Below are the minimum direct gap, volume per atom and lattice parameter c of 16 crystals of space group Cmmm. All values come from LAK calculations run in VASP 6.6.1.

```
crystal     minimum direct gap (eV)  volume per atom (Å³)  c (Å)
Sc2AlInN4                     1.578                11.209   3.15
TiSiO4                        1.609                 9.248   2.81
TiGeO4                        1.803                10.166   2.93
Hf3GeO8                       2.022                10.486   3.53
ZrSiO4                        2.035                10.454   2.99
HfSiO4                        2.656                10.201   2.97
ZrTiO4                        2.715                11.888   3.15
Ba3Ti2SnO9                    2.759                13.570   4.08
Ti2SnPb3O9                    2.912                12.968   4.02
ScTaO4                        3.153                12.150   3.15
SnSiO4                        3.177                 9.995   2.97
HfSnO4                        3.226                12.447   3.21
LaTaO4                        3.229                15.117   3.32
LuTaO4                        3.249                13.086   3.22
YTaO4                         3.265                13.542   3.25
ZrHfO4                        4.136                12.880   3.25
```

A larger minimum direct gap is, as a rule, accompanied by a larger volume per atom. The tendency does not hold for SnSiO4 and Sc2AlInN4. Although the minimum direct gap of SnSiO4, 3.177 eV, is larger than that of Sc2AlInN4, 1.578 eV, its volume per atom of 9.995 Å³ is smaller than the 11.209 Å³ of Sc2AlInN4. Another case runs against the trend: HfSnO4 has a larger minimum direct gap than Ba3Ti2SnO9 (3.226 eV and 2.759 eV), but the volume per atom of HfSnO4 is smaller, with 12.447 Å³ against 13.570 Å³. The 4 crystals that contain tantalum have a mean minimum direct gap of 3.224 eV, the others one of 2.552 eV. The minimum direct gap is largest for ZrHfO4 (4.136 eV) and smallest for Sc2AlInN4 (1.578 eV).